Listed are 12 crystals that contain aluminium together with their maximum zone-centre phonon frequency without LO shift, minimum optical phonon frequency, minimum direct gap and density. The values were calculated in the unnamed code with r2SCAN+D3(BJ).

| crystal | structure | max. phonon at Γ, no LO shift (cm⁻¹) | min. optical phonon at Γ (cm⁻¹) | minimum direct gap (eV) | density (g/cm³) |
|---|---|---|---|---|---|
| AlSb | wurtzite | 331 | 50.33 | 1.4 | 4.253 |
| Al4GaSb5 | R3m | 336 | 36.96 | 1.1 | 4.517 |
| Zn2AlCuS4 | I-42m | 444 | 86.51 | 2.3 | 3.886 |
| AlP | wurtzite | 445 | 110.09 | 3.0 | 2.369 |
| AlGa4InP6 | R3 | 449 | 74.17 | 1.7 | 4.021 |
| MgAl2Se4 | R-3m | 483 | 41.76 | 1.8 | 3.923 |
| AlS | P6_3/mmc | 506 | 27.24 | 2.7 | 2.256 |
| AlAgSeS | R3m | 556 | 42.21 | 0.2 | 4.426 |
| YSc2AlN4 | I4/mmm | 562 | -246.37 | 0.7 | 4.734 |
| Y3Sc4AlN8 | Pmmm | 705 | 64.08 | 0.5 | 4.984 |
| InAlN2 | P3m1 | 733 | 150.29 | 1.4 | 5.507 |
| Ti2AlCuO6 | R3 | 736 | 89.79 | 1.1 | 4.843 |

- Of all entries, the density is highest for InAlN2 and lowest for AlS, the values being 5.507 g/cm³ and 2.256 g/cm³ respectively.
- For most pairs of crystals in the table, the one with the higher density has the smaller minimum direct gap.
- The tendency does not hold for InAlN2 and AlAgSeS. With a density of 5.507 g/cm³, InAlN2 exceeds AlAgSeS (4.426 g/cm³) in this respect, but its minimum direct gap of 1.4 eV is larger than that of AlAgSeS, which is 0.2 eV.
- The 3 crystals that contain nitrogen have a mean density of 5.075 g/cm³, against 3.833 g/cm³ for the remaining entries.

An imaginary phonon frequency is shown in the table as a negative value. Such a frequency indicates that the structure does not represent a stable form. These results do not indicate whether every crystal listed can be prepared. Some of them have not been made and exist only in calculations.